Table of calculated substitution energy and maximum gap near the Fermi level for point defects in crystals that contain oxygen

For 7 point defects in crystals that contain oxygen, the substitution energy and maximum gap near the Fermi level given in the table were obtained from r2SCAN+rVV10 calculations performed with the unnamed plane-wave code.

```
crystal    crystal structure                      defect  substitution energy (eV)  max. gap near the Fermi level (eV)
Mg2GeO4               spinel  Ag-doped, cell of 56 atoms                     7.212                                 2.3
BaZrO3                I4/mcm   Y-doped, cell of 40 atoms                     3.301                                 3.9
PbTiO3                  P4mm  Lu-doped, cell of 40 atoms                     1.628                                 2.2
PbO                   P6_3mc  Bi-doped, cell of 32 atoms                     1.176                                 1.6
Pt2Bi2O7               Fd-3m  As-doped, cell of 44 atoms                     0.733                                 0.9
CaMo2PbO8                I-4  Nb-doped, cell of 24 atoms                    -0.485                                 2.2
InGaZnO4                 R3m  Cr-doped, cell of 28 atoms                    -1.035                                 1.5
```

Among the crystals in the table, Y-doped BaZrO3 has the largest maximum gap near the Fermi level (3.9 eV), whereas As-doped Pt2Bi2O7 has the smallest (0.9 eV). Across the table, the substitution energy generally follows the maximum gap near the Fermi level: where the maximum gap near the Fermi level is larger, the substitution energy is usually higher too. This trend does not hold for every pair, however. Of Nb-doped CaMo2PbO8 and Bi-doped PbO, Nb-doped CaMo2PbO8 has the larger maximum gap near the Fermi level (2.2 eV against 1.6 eV), yet its substitution energy (-0.485 eV) is lower than that of Bi-doped PbO (1.176 eV).

The defects are neutral. Their energies refer to the exchange of atoms with the pure elements.